Here we look at 19 crystals of three elements. Their densities of states near the Fermi level were calculated in VASP with rev-vdW-DF2, and the table below shows the results. The mean atomic mass in the table is not a result of the calculations, since it follows directly from the chemical formula.

```
crystal          DOS within 0.2 eV of the Fermi level (states/eV per atom)  mean atomic mass (u)
NbReSe4 (P-6m2)                                                       0.79                  99.2
PtWTe4 (P2/m)                                                         0.62                 148.2
TiSnTe4 (P3m1)                                                        0.60                 112.8
HfWS4 (C2/m)                                                          0.50                  81.8
CuWSe4 (P2/m)                                                         0.48                  93.9
NbBrN (Pmn2_1)                                                        0.47                  62.3
TaRuTe4 (P2/m)                                                        0.46                 132.1
VS6N2 (R3)                                                            0.43                  30.1
ReMoTe4 (Cm)                                                          0.42                 132.1
GaAuO2 (P4mm)                                                         0.41                  74.7
MnPSe3 (C2/m)                                                         0.40                  64.6
HfSnTe4 (P3m1)                                                        0.38                 134.6
GeSb2Te4 (R-3m)                                                       0.31                 118.1
CuGeO2 (P4/nmm)                                                       0.27                  42.0
Si3GeC4 (Pmm2)                                                        0.18                  25.6
NiSiH6 (P4/mmm)                                                       0.18                  11.6
InBN2 (P-6m2)                                                         0.12                  38.4
SiP2C (Pmn2_1)                                                        0.09                  25.5
AlBP2 (Pmma)                                                          0.03                  24.9
```

If you plot the density of states near the Fermi level against the mean atomic mass, most points follow a rising trend, so a higher mean atomic mass usually means a higher density of states near the Fermi level. Contrary to this tendency, HfSnTe4 has a higher mean atomic mass than HfWS4 (134.6 u against 81.8 u), while its density of states near the Fermi level is lower (0.38 states/eV per atom against 0.50 states/eV per atom). Likewise, the density of states near the Fermi level of GeSb2Te4, 0.31 states/eV per atom, is lower than that of NbBrN, 0.47 states/eV per atom, even though the mean atomic mass of GeSb2Te4 is higher (118.1 u versus 62.3 u). Averaged over the 3 crystals that contain silicon, the density of states near the Fermi level comes to 0.15 states/eV per atom, compared with 0.42 states/eV per atom for the rest of the table.